A table of band gaps for crystals of space group P3m1

The values in the table below are the band gaps of 7 crystals of space group P3m1, calculated with HSE06 using VASP. For the structures, I took the ones previously relaxed with PBEsol. The column with the mean atomic mass needs no calculation, as it is fixed by the formula.

\begin{tabular}{lrr}
\hline
crystal & band gap (eV) & mean atomic mass (u) \\
\hline
Si5Ge & 1.16 & 36 \\
MgSnO2 & 0.00 & 44 \\
AlGaAsN & 0.00 & 46 \\
Al3BAs4 & 0.94 & 49 \\
Al2InAsP2 & 1.39 & 51 \\
BaTiSe3 & 1.23 & 84 \\
BeCd3TeSe3 & 1.83 & 89 \\
\hline
\end{tabular}

The mean atomic mass follows the band gap fairly well, in the sense that crystals whose band gap is larger mostly have a higher mean atomic mass too. Si5Ge and AlGaAsN go against the trend. With a band gap of 1.16 eV, Si5Ge lies above AlGaAsN at 0.00 eV, while its mean atomic mass is lower, at 36 u against 46 u.